Below are the outward shift of the neighbours and defect formation energy for 11 point defects in crystals that contain silicon, calculated with MACE-MPA-0 as implemented in MACE 0.3.16.

```
crystal	crystal structure	defect	mean outward shift of neighbours (Å)	defect formation energy (eV)
SiO2	C2	O vacancy (site 4 of 8), cell of 23 atoms	-0.23	6.14
Si11Ge	P3m1	Si-on-Ge antisite, cell of 48 atoms	-0.03	-0.04
Si5Ge2Sn	R3m	Ge-on-Sn antisite, cell of 32 atoms	-0.14	-0.48
Pd5PtSi3	Amm2	Si-on-Pd antisite (site 2 of 3), cell of 36 atoms	0.15	2.26
Si4Ge3Sn	P3m1	Si vacancy (next to 4 Ge), cell of 31 atoms	-0.25	1.90
TiSi2GeO8	Immm	Ti-on-Si antisite, cell of 36 atoms	0.12	-0.83
Si2GeN4	R3m	Si-on-Ge antisite (6-fold site), cell of 28 atoms	-0.07	-2.79
SiS	–	S-on-Si antisite, sheet, cell of 48 atoms	0.24	2.94
V3Si	Pm-3n	V-on-Si antisite, cell of 32 atoms	0.01	2.36
SiGe	R3m	Si-on-Ge antisite (site 3 of 5), cell of 30 atoms	-0.04	0.04
SiGeSn2O8	Immm	Si-on-Sn antisite, cell of 24 atoms	-0.16	-1.93
```

Looking at the defect formation energy, the extremes are the O vacancy in SiO2 at 6.14 eV and the Si-on-Ge antisite in Si2GeN4 at −2.79 eV. There is no obvious connection between the outward shift of the neighbours and the defect formation energy across these crystals. The mean defect formation energy is −0.59 eV over the 7 crystals that contain germanium and 3.42 eV over the others. The defect energies are for neutral defects, with atoms exchanged with the pure elements.